Density, volume per atom and formation energy of crystals that contain nickel

This file holds density, volume per atom and formation energy for 10 crystals that contain nickel. The values come from r2SCAN calculations run in the unnamed plane-wave code.

\begin{tabular}{lrrr}
\hline
crystal & density (g/cm³) & volume per atom (Å³) & formation energy (eV/atom) \\
\hline
InNi2Au (P4/mmm) & 12.4 & 14.4 & -0.09 \\
Fe6Co5Ni (Cmmm) & 8.3 & 11.4 & -0.18 \\
NbVNi4 (Pmmn) & 8.8 & 12.0 & -0.21 \\
In2Ni3Sn (P-6m2) & 8.5 & 17.0 & -0.24 \\
Al3CoNiCu (Amm2) & 5.9 & 12.3 & -0.30 \\
AlNi2As (Pmn2\_1) & 6.9 & 13.2 & -0.41 \\
CoNiSi4 (C2/m) & 5.0 & 12.6 & -0.43 \\
NiW2B2 (Immm) & 14.5 & 10.2 & -0.46 \\
Zr2Hf4Ni3Pt3Ge6 (Pmm2) & 10.7 & 18.0 & -0.94 \\
Sr2NiTeO6 (I4/m) & 6.1 & 12.4 & -2.13 \\
\hline
\end{tabular}

The formation energy does not follow the density in any clear way in these data.